Results for crystals that contain germanium: minimum direct gap, bulk modulus and shear modulus

The table lists minimum direct gap, bulk modulus and shear modulus for 6 crystals that contain germanium. All values were calculated with PBE+D3(BJ) in CP2K 2026.2.

\begin{tabular}{lrrr}
\hline
crystal & minimum direct gap (eV) & bulk modulus (GPa) & shear modulus (GPa) \\
\hline
MgGeO3 (R-3) & 3.59 & 162.6 & 94.67 \\
Ge2N2O (Cmc2\_1) & 2.87 & 70.7 & 57.17 \\
Ge2N2O (Imm2) & 3.08 & 70.1 & 50.93 \\
Ba3Ge2 (P4\_32\_12) & 0.43 & 29.9 & 16.16 \\
RbGeIBr2 (P4/mmm) & 0.23 & 24.2 & 13.33 \\
CdGeCl6 (R3) & 2.37 & 16.6 & 7.96 \\
\hline
\end{tabular}

In most cases, the crystal with the larger minimum direct gap also has the higher shear modulus. The tendency does not hold for Ge2N2O (Imm2) and Ge2N2O (Cmc2_1). Here Ge2N2O (Imm2) has the larger minimum direct gap, 3.08 eV against 2.87 eV, but a lower shear modulus, 50.93 GPa against 57.17 GPa. For MgGeO3 the minimum direct gap is 3.59 eV, the largest value here. For RbGeIBr2 it is 0.23 eV, the smallest value.